UPET calculations with PET-MAD-S 1.6 give the elastic constant C11 and elastic constant C33 of the 14 crystals of four elements listed here.

```
crystal	C11 (GPa)	C33 (GPa)
Ca4Li2CdHg (R-3m)	51.9	56.01
Cu2GeSbP (P4mm)	101.8	68.43
Zn2AlCuS4 (I-42m)	102.2	102.91
Ga3In2BSb6 (P3m1)	83.1	106.95
Hf2CuAuSi4 (P-4m2)	222.7	170.32
ScCu2IN2 (P-6m2)	172.3	185.02
Li2NbVO6 (R3)	188.3	217.18
Zr6AlSiC4 (P-6m2)	290.3	237.84
ZrSi5Ge3C3 (P3m1)	157.7	259.56
TiAlMo2C2 (P6_3/mmc)	309.4	297.48
Sc2Nb2CN3 (R-3m)	399.2	408.37
InSi2SbO8 (I-4m2)	365.3	473.42
TiNb2MoN4 (P3m1)	456.9	550.20
TaW3CN3 (P3m1)	491.3	660.40
```

Where the elastic constant C33 is higher, the elastic constant C11 is usually higher too. The trend does not hold for ZrSi5Ge3C3 and Hf2CuAuSi4: with a higher elastic constant C33 (259.56 GPa against 170.32 GPa), ZrSi5Ge3C3 has a lower elastic constant C11 (157.7 GPa against 222.7 GPa). TaW3CN3 has the highest elastic constant C33 (660.40 GPa), Ca4Li2CdHg the lowest (56.01 GPa).